Table of volumes per atom for crystals of space group P3m1

The table lists the volumes per atom of 12 crystals of space group P3m1, calculated with PBEsol in VASP 6.6.1. Mean atomic masses are given by the formula of each crystal and are not calculated results.

\begin{tabular}{lrr}
\hline
crystal & volume per atom (Å³) & mean atomic mass (u) \\
\hline
Al3Ga2InSb6 & 29.934 & 89 \\
Si2GeSn3 & 27.424 & 81 \\
ZrHfTiSe6 & 20.425 & 88 \\
GaAlAs2 & 22.805 & 62 \\
Fe2CoPd & 12.156 & 69 \\
GaAs3N4 & 16.141 & 44 \\
Al2GaIn3Sb6 & 31.828 & 100 \\
Al2Ga4Sb3P3 & 24.425 & 66 \\
HfNbW2N4 & 10.435 & 87 \\
ZrHfCr4N6 & 9.538 & 47 \\
Zn5SnTe6 & 30.085 & 101 \\
AgAuBrCl & 26.669 & 105 \\
\hline
\end{tabular}

Of the crystals in the table, Al2GaIn3Sb6 has the largest volume per atom, 31.828 Å³, and ZrHfCr4N6 the smallest volume per atom, 9.538 Å³. In most cases, where the mean atomic mass is higher, the volume per atom is larger too. The tendency does not hold for HfNbW2N4 and GaAlAs2. Although HfNbW2N4 has a higher mean atomic mass (87 u, compared with 62 u), its volume per atom is smaller: 10.435 Å³ against 22.805 Å³. A mean volume per atom of 12.038 Å³ is found for the 3 crystals that contain nitrogen, compared with 25.083 Å³ for the rest.